**Band gaps for a set of crystals that contain indium**

We report the band gaps of 10 crystals that contain indium. The values were obtained from HSE06@PBE calculations in GPAW. The calculations used structures that had previously been relaxed with LDA. The mean atomic mass in the table is not a result of the calculations. It follows directly from the chemical formula.

| crystal | structure | mean atomic mass (u) | band gap (eV) |
|---|---|---|---|
| Al2InN3 | P3m1 | 35 | 2.4 |
| In2Si2O7 | C2/m | 36 | 5.0 |
| AlInO3 | P6_3/mmc | 38 | 4.2 |
| Al2Ga3InN6 | Cm | 38 | 3.2 |
| GaInN2 | Pmn2_1 | 53 | 1.6 |
| GaIn2AsP2 | P3m1 | 73 | 1.2 |
| AlGa2In2As5 | Cm | 77 | 1.2 |
| Ga3InAs4 | P-4m2 | 78 | 1.1 |
| AlIn3As4 | Cm | 84 | 1.0 |
| YInAg2Te4 | I-4 | 116 | 1.9 |

The largest band gap in the table belongs to In2Si2O7, at 5.0 eV, and the smallest band gap to AlIn3As4, at 1.0 eV. A larger band gap generally goes with a lower mean atomic mass, although not in every case. A departure from this pattern appears for YInAg2Te4 and GaIn2AsP2. The band gap is larger for YInAg2Te4 (1.9 eV) than for GaIn2AsP2 (1.2 eV), yet the mean atomic mass is higher for YInAg2Te4 (116 u) than for GaIn2AsP2 (73 u). AlInO3 and Al2InN3 likewise run against the tendency. With 4.2 eV, AlInO3 has a larger band gap than Al2InN3, which has 2.4 eV. Nevertheless, the mean atomic mass of AlInO3 is higher: 38 u versus 35 u. A mean band gap of 1.1 eV is found for the 4 crystals that contain arsenic, while the other crystals average 3.0 eV.